## Band gap, ionisation energy and mean nearest-neighbour distance calculated for films with (0001) faces

For 9 films with (0001) faces, the band gap, ionisation energy and mean nearest-neighbour distance were obtained from r2SCAN calculations in VASP 6.6.1 and are collected in the following table.

```
crystal        crystal structure    film  band gap (eV)  ionisation energy (eV)  mean nearest-neighbour distance (Å)
Sc2O3(0001)                 R-3c   9.6 Å           4.63                     8.4                                2.031
MgSiO3(0001)                 R-3  13.7 Å           4.57                     5.2                                1.806
Si3N4(0001)               P6_3/m   5.9 Å           2.78                     6.4                                1.655
ZnSnO3(0001)                 R-3  18.7 Å           2.39                     7.0                                2.006
Lu2S3(0001)                 R-3c   6.0 Å           2.32                     4.9                                2.511
GaAs(0001)                  R-3m   6.7 Å           1.08                     4.7                                2.371
Bi(0001)                    R-3m   3.9 Å           0.72                     4.8                                3.084
Na3Bi(0001)             P6_3/mmc  14.4 Å           0.47                     2.9                                3.148
Sr3CrN3(0001)             P6_3/m  10.4 Å           0.30                     2.4                                2.111
```

Of all entries, Sc2O3(0001) shows the highest ionisation energy (8.4 eV) and Sr3CrN3(0001) the lowest (2.4 eV). A larger band gap is generally accompanied by a higher ionisation energy, although the trend is not strict. This tendency does not hold for MgSiO3(0001) and ZnSnO3(0001). Although MgSiO3(0001) has the larger band gap of the two (4.57 eV against 2.39 eV), its ionisation energy, 5.2 eV, is lower than that of ZnSnO3(0001), 7.0 eV. When the crystals are grouped, the 3 that contain oxygen show a mean ionisation energy of 6.9 eV, while the remainder show 4.3 eV. The band gap of Sc2O3(0001) and MgSiO3(0001) is almost the same (4.63 eV and 4.57 eV), but their ionisation energy differs clearly (8.4 eV and 5.2 eV).